### Density of states near the Fermi level and work function of films that contain copper

The table lists the density of states near the Fermi level and work function of 16 films that contain copper, calculated with r2SCAN+rVV10 in VASP 6.6.1. Structures were not relaxed with the method used here but earlier, with PBEsol.

```
crystal             crystal structure                    film  DOS within 0.2 eV of the Fermi level (states/eV per atom)  work function (eV)
Cu3Sn(100)                       Pmmn                   8.5 Å                                                       0.30                4.75
LaCu2Si2(100)                  I4/mmm                   4.1 Å                                                       0.36                3.77
Al2Cu(001)                       P2/m                   6.5 Å                                                       0.37                4.38
Cu3Pt(010)                       C2/m                   6.8 Å                                                       0.37                4.59
Al4CuPt(110)                     Cmme                   8.9 Å                                                       0.38                4.59
Al6Ni5Cu(010)                    Cmmm                  12.2 Å                                                       0.42                4.84
CuSe2(100)                       Pnnm                  15.0 Å                                                       0.44                5.22
NiCu3(111)                 Cu3Au type                   8.2 Å                                                       0.46                4.94
TiAlCoCu(110)                    P4mm                   5.9 Å                                                       0.55                4.38
LaAl3Cu(100)                        –  8 Å, Cu at the surface                                                       0.56                4.03
Ni6Cu2AuSn3(10-10)              P-3m1                  10.9 Å                                                       0.58                4.68
Ni2CuSn(100)                     Ama2                   8.5 Å                                                       0.63                4.81
La2Al6NiCu(100)                     –  8 Å, Ni at the surface                                                       0.64                3.96
AlCoCuW(110)                     P4mm                   3.9 Å                                                       0.64                4.48
Cu2As(100)                     P4/nmm                   3.7 Å                                                       0.77                5.09
Ti4CuAg(110)                   P4/mmm                   6.2 Å                                                       1.61                4.08
```

In this table, no clear link between the density of states near the Fermi level and the work function can be seen. Of all the crystals listed, Ti4CuAg(110) has the highest density of states near the Fermi level (1.61 states/eV per atom) and Cu3Sn(100) the lowest (0.30 states/eV per atom).